I've put the mean nearest-neighbour distance and minimum direct gap of 15 crystals of three elements into the table below. The figures come from B3PW91 calculations run in VASP 6.6.1. I worked out the mean atomic mass from each formula, so it isn't a product of the calculations.

```
crystal                    mean nearest-neighbour distance (Å)  minimum direct gap (eV)  mean atomic mass (u)
MgTiN2 (R-3m)                                             2.10                      2.9                 25.05
B2AsN (P-4m2)                                             1.78                      1.2                 27.64
MgGeN2 (I-42d)                                            1.92                      4.3                 31.24
SrSiO3 (cubic perovskite)                                 1.98                      5.6                 32.74
MgZrN2 (R-3m)                                             2.24                      3.6                 35.89
BaSiO3 (cubic perovskite)                                 2.05                      3.5                 42.68
HfSiO4 (I4_1/amd)                                         1.71                      7.8                 45.10
ScAgO2 (R-3m)                                             2.09                      4.5                 46.21
MgSiAs2 (I-42d)                                           2.43                      2.3                 50.56
SiPbO3 (cubic perovskite)                                 2.01                      4.7                 56.66
YAgO2 (R-3m)                                              2.12                      4.8                 57.19
MgHfN2 (R-3m)                                             2.21                      3.9                 57.70
Mg2PbS3 (P-3m1)                                           2.69                      3.0                 58.66
LaSO (Cmce)                                               2.29                      3.6                 62.32
Cd2PbS3 (P-3m1)                                           2.79                      2.3                 88.03
```

The mean nearest-neighbour distance is largest for Cd2PbS3, at 2.79 Å, and smallest for HfSiO4, at 1.71 Å. There is a general tendency for the mean nearest-neighbour distance to be larger where the mean atomic mass is higher. There are exceptions, such as HfSiO4 compared with MgTiN2. The mean atomic mass is higher for HfSiO4, at 45.10 u rather than 25.05 u, and yet the mean nearest-neighbour distance is smaller, at 1.71 Å rather than 2.10 Å. The same happens with SiPbO3 and MgZrN2. SiPbO3 has the higher mean atomic mass, at 56.66 u compared with 35.89 u, and yet its mean nearest-neighbour distance is smaller, at 2.01 Å compared with 2.24 Å for MgZrN2. MgHfN2 and Mg2PbS3 have almost the same mean atomic mass (57.70 u and 58.66 u), but their mean nearest-neighbour distance differs clearly (2.21 Å against 2.69 Å). For MgTiN2 2.10 Å, MgZrN2 2.24 Å, MgHfN2 2.21 Å, in which each step replaces one element by the one below it in its group, the mean nearest-neighbour distance does not move steadily in one direction.